## Table of change in volume per atom and distance to the site's neighbours for point defects in crystals that contain antimony

The table lists 15 point defects in crystals that contain antimony together with their change in volume per atom and distance to the site's neighbours, as calculated with SevenNet-0+D3(BJ) in SevenNet.

| crystal | crystal structure | defect | change in volume (%) | mean distance to neighbours (Å) |
|---|---|---|---|---|
| CdSbO3 | R3 | Al-doped, cell of 40 atoms | -3.9 | 2.0147 |
| Bi3Sb3Te5Se4 | Cm | I-doped, cell of 30 atoms | 2.0 | 3.2900 |
| K2Al2Sb2O7 | P-3m1 | Si-doped, cell of 26 atoms | -1.7 | 1.6434 |
| BiSbTe2Se | C2/m | 12.5% Br | 0.2 | 3.0391 |
| LiZnSb | half-Heusler | S-doped, cell of 24 atoms | -1.0 | 2.6161 |
| GaIn2Sb3 | Imm2 | Ge-doped, cell of 30 atoms | 0.4 | 2.7245 |
| Al4GaSb5 | Imm2 | S-doped, cell of 30 atoms | -3.0 | 2.3629 |
| ScPdSb | half-Heusler | Ti-doped, cell of 24 atoms | -0.8 | 2.5981 |
| Sb4SeS5 | Cm | Sn-doped, cell of 30 atoms | 0.1 | 2.8502 |
| Al6Sb2As3P | Cm | Ge-doped, cell of 24 atoms | 0.5 | 2.4503 |
| Al3Ga4Sb7 | R3m | Ge-doped, cell of 42 atoms | 0.3 | 2.7033 |
| SbSeI | Pnma | S-doped, cell of 24 atoms | -1.8 | 2.5783 |
| Al2GaSb3 | I-4m2 | Se-doped, cell of 30 atoms | -2.0 | 2.4942 |
| K3SbO4 | P2/c | Cs-doped, cell of 32 atoms | 4.4 | 2.8668 |
| Sb2Te2Se | R-3m | 25% I | 2.6 | 3.1911 |

As a rough rule here, the larger the change in volume per atom, the larger the distance to the site's neighbours. Ge-doped Al6Sb2As3P and S-doped LiZnSb go against this. The change in volume per atom of Ge-doped Al6Sb2As3P is larger (0.5 % versus -1.0 %), but its distance to the site's neighbours, 2.4503 Å, is smaller than the 2.6161 Å of S-doped LiZnSb. Of the crystals in the table, I-doped Bi3Sb3Te5Se4 has the largest distance to the site's neighbours, at 3.2900 Å, and Si-doped K2Al2Sb2O7 the smallest, at 1.6434 Å.